The table below lists 17 films with (100) faces that contain nitrogen with their mean nearest-neighbour distance and minimum direct gap, all of them calculated with PBEsol in Quantum ESPRESSO 7.5.

| crystal | crystal structure | film | mean nearest-neighbour distance (Å) | minimum direct gap (eV) |
|---|---|---|---|---|
| La2BiN(100) | P4/nmm | 9.5 Å | 2.51 | 0.47 |
| Sc3InN4(100) | I4/mmm | 6.8 Å | 2.20 | 1.29 |
| SrZnNF(100) | P4/nmm | 3.7 Å | 2.19 | 0.96 |
| Sc5InN6(100) | C2/m | 14.3 Å | 2.16 | 0.15 |
| YSc4N5(100) | I4/m | 14.4 Å | 2.15 | 0.54 |
| YScInN3(100) | C2/m | 9.8 Å | 2.15 | 0.83 |
| AlGa2As2N(100) | Imm2 | 3.7 Å | 2.13 | 0.38 |
| Sc2AlN3(100) | Cmc2_1 | 16.0 Å | 1.97 | 0.93 |
| AlGaInN3(100) | P2_1 | 14.7 Å | 1.93 | 1.47 |
| InAlN2(100) | Pna2_1 | 8.6 Å | 1.89 | 1.20 |
| GaAlN2(100) | P-4m2 | 14.1 Å | 1.89 | 2.27 |
| ZnSiN2(100) | Pna2_1 | 5.2 Å | 1.72 | 2.50 |
| LiSiNO(100) | Pca2_1 | 13.0 Å | 1.70 | 3.78 |
| ZrBN2Cl(100) | I-4m2 | 3.9 Å | 1.65 | 2.88 |
| AlBN2(100) | Pmn2_1 | 4.2 Å | 1.58 | 2.36 |
| Li2CN2(100) | I4/mmm | 7.3 Å | 1.54 | 3.64 |
| AlB2N3(100) | I-4m2 | 5.4 Å | 1.50 | 2.84 |

Of all the crystals here, the mean nearest-neighbour distance is largest for La2BiN(100) (2.51 Å) and smallest for AlB2N3(100) (1.50 Å). Looking across the table, a larger minimum direct gap tends to come with a smaller mean nearest-neighbour distance. The tendency does not hold for every pair. Sc3InN4(100) has the larger minimum direct gap (1.29 eV against 0.38 eV for AlGa2As2N(100)), yet its mean nearest-neighbour distance of 2.20 Å is larger than that of AlGa2As2N(100), at 2.13 Å.